The density and volume per atom of crystals that contain gallium compared

Consider the 10 crystals that contain gallium in the table below, whose density and volume per atom have been obtained from PBE calculations run in VASP. The mean atomic mass is fixed by the formula, so it is not among the calculated results. It should be kept in mind that such calculations cannot tell us whether every one of these crystals can be made. Some are known only on paper.

\begin{tabular}{lrrr}
\hline
crystal & density (g/cm³) & mean atomic mass (u) & volume per atom (Å³) \\
\hline
ScGaInAs3 (I4mm) & 5.58 & 75.7 & 22.523 \\
NaAlGaAgO4 (P3m1) & 5.03 & 36.4 & 12.030 \\
Al2Ga3InP6 (Pm) & 3.60 & 47.0 & 21.693 \\
YGa2Pd (Cmmm) & 6.97 & 83.7 & 19.945 \\
AlGa3PN3 (P3m1) & 4.70 & 38.6 & 13.663 \\
AlGaCo2Cu2As2 (Pm) & 7.21 & 61.4 & 14.148 \\
Ga6PN5 (Cm) & 5.49 & 43.3 & 13.087 \\
Al3GaO6 (R3) & 4.51 & 24.7 & 9.076 \\
Ga5AsP2N2 (R3m) & 4.83 & 51.3 & 17.657 \\
Li4GaNi5 (P4/m) & 5.70 & 39.1 & 11.391 \\
\hline
\end{tabular}

As a rule, though not without exceptions, a higher mean atomic mass goes together with a larger volume per atom in this table. AlGaCo2Cu2As2 and Al2Ga3InP6 go against this tendency. AlGaCo2Cu2As2 has the higher mean atomic mass (61.4 u against 47.0 u), yet its volume per atom is smaller: 14.148 Å³ against 21.693 Å³. Of all the crystals in the table, ScGaInAs3 has the largest volume per atom, 22.523 Å³, and Al3GaO6 the smallest, 9.076 Å³.